For 9 films with (110) faces that contain nitrogen, the electron affinity and surface energy were calculated with PBEsol using GPAW, and the results are collected below.

| crystal | crystal structure | film | electron affinity (eV) | surface energy (J/m²) |
|---|---|---|---|---|
| TaNO(110) | C2/m | 11.1 Å | 4.357 | 0.940 |
| BN(110) | zinc blende | 10.2 Å | 4.274 | 3.162 |
| CdCN2(110) | I-42d | 6.9 Å | 3.512 | 0.277 |
| InAlN2(110) | P4/mmm | 6.6 Å | 3.500 | 0.800 |
| ScN(110) | rock salt | 9.5 Å | 3.042 | 2.885 |
| YScInN3(110) | I4mm | 4.7 Å | 2.980 | 0.993 |
| MgSiN2(110) | I-42d | 11.4 Å | 2.642 | 2.199 |
| Y2ScInN4(110) | P4mm | 11.9 Å | 2.618 | 0.997 |
| Ca3BN3(110) | P4/mmm | 10.0 Å | 2.058 | 0.657 |

The highest surface energy belongs to BN(110), and the lowest to CdCN2(110). No clear link between the surface energy and the electron affinity shows up in these results.